This table records the work function and surface energy calculated for 9 films with (010) faces. GPAW 26.7.0 was used with LDA throughout.

```
crystal        crystal structure    film  work function (eV)  surface energy (J/m²)
CsK4(010)                   C2/m   7.4 Å                 2.4                    0.1
TaNbW2O8(010)               Cmmm  10.4 Å                 5.0                    1.7
NiPdSiGe(010)             Pmn2_1  16.6 Å                 5.0                    1.7
Ni2SiGe(010)              P2_1/m   8.4 Å                 5.0                    2.1
TaSiGe(010)                 Fdd2   8.7 Å                 4.6                    2.2
W3Si4Ge2(010)               C2/m   4.6 Å                 4.9                    2.3
ZrTiSi4(010)                Amm2   5.4 Å                 4.6                    2.3
TiMo(010)                   Cmme   6.8 Å                 4.9                    2.5
MnCoSi(010)                 Pnma   7.1 Å                 5.0                    3.0
```

Sorting the crystals by work function did not bring the surface energies into any clear order. Averaged over the 6 crystals that contain silicon, the surface energy was 2.3 J/m². For the rest it was 1.4 J/m².